Calculations with PW91 in SIESTA provide the mean nearest-neighbour distance, density and formation energy of 7 crystals of three elements, which are given in the table below. Of the quantities listed, only the mean atomic mass is obtained from the formula rather than from the calculations.

| crystal | mean atomic mass (u) | mean nearest-neighbour distance (Å) | density (g/cm³) | formation energy (eV/atom) |
|---|---|---|---|---|
| Li12Ag3Hg (Pm-3m) | 38 | 2.77 | 3.831 | −0.22 |
| Li12AgHg3 (Pm-3m) | 50 | 2.78 | 4.959 | −0.33 |
| Co3NiSi8 (Cmmm) | 38 | 2.33 | 4.866 | −0.41 |
| Ti3TaSi4 (Fmmm) | 55 | 2.62 | 5.990 | −0.44 |
| Zr4Si5Ge3 (Cm) | 60 | 2.62 | 5.673 | −0.61 |
| HfNbN (P3m1) | 95 | 2.23 | 10.785 | −1.23 |
| TaAgO3 (Cmcm) | 67 | 1.99 | 6.333 | −1.99 |

A tendency can be seen in the table: a higher formation energy mostly comes with a lower mean atomic mass. Compare Li12AgHg3 with Co3NiSi8. The formation energy is higher for Li12AgHg3 (−0.33 eV/atom, against −0.41 eV/atom), while the mean atomic mass of Li12AgHg3 is higher (50 u, against 38 u). Li12Ag3Hg shows the highest formation energy in the table (−0.22 eV/atom), while the lowest belongs to TaAgO3 (−1.99 eV/atom).